Results for films that contain aluminium: mean nearest-neighbour distance, surface energy and work function

Listed below are 10 films that contain aluminium together with their mean nearest-neighbour distance, surface energy and work function. Each value comes from a calculation with PBEsol in Quantum ESPRESSO.

| crystal | crystal structure | film | mean nearest-neighbour distance (Å) | surface energy (J/m²) | work function (eV) |
|---|---|---|---|---|---|
| Sc2AlIn2N5(100) | C2/m | 18.3 Å | 2.14 | 2.654 | 5.1 |
| Al3Ni2Pt(100) | Cmmm | 4.1 Å | 2.50 | 1.695 | 4.9 |
| AlNi(101) | CsCl type | 12.2 Å | 2.45 | 1.810 | 4.9 |
| TiAlRu2(110) | P4/mmm | 4.3 Å | 2.52 | 2.648 | 4.6 |
| AlCoPt(100) | I4mm | 5.5 Å | 2.39 | 1.916 | 4.6 |
| Al2Ru(100) | I4/mmm | 6.2 Å | 2.53 | 2.681 | 4.4 |
| Al3Ni(010) | C2/m | 5.6 Å | 2.52 | 1.390 | 4.4 |
| Al4Ni3(110) | C2/m | 10.8 Å | 2.36 | 1.722 | 4.4 |
| TiAl(110) | P4/mmm | 6.0 Å | 2.76 | 1.885 | 4.1 |
| Zr3Al(0001) | P6_3/mmc | 10.0 Å | 2.96 | 1.871 | 4.1 |

At the upper end of the mean nearest-neighbour distance values is Zr3Al(0001), with 2.96 Å. At the lower end is Sc2AlIn2N5(100), with 2.14 Å. In most cases, a larger work function goes together with a smaller mean nearest-neighbour distance. Compare Al3Ni2Pt(100) and Al4Ni3(110): the work function is larger for Al3Ni2Pt(100) (4.9 eV as opposed to 4.4 eV), yet the mean nearest-neighbour distance of Al3Ni2Pt(100) is larger, at 2.50 Å against 2.36 Å.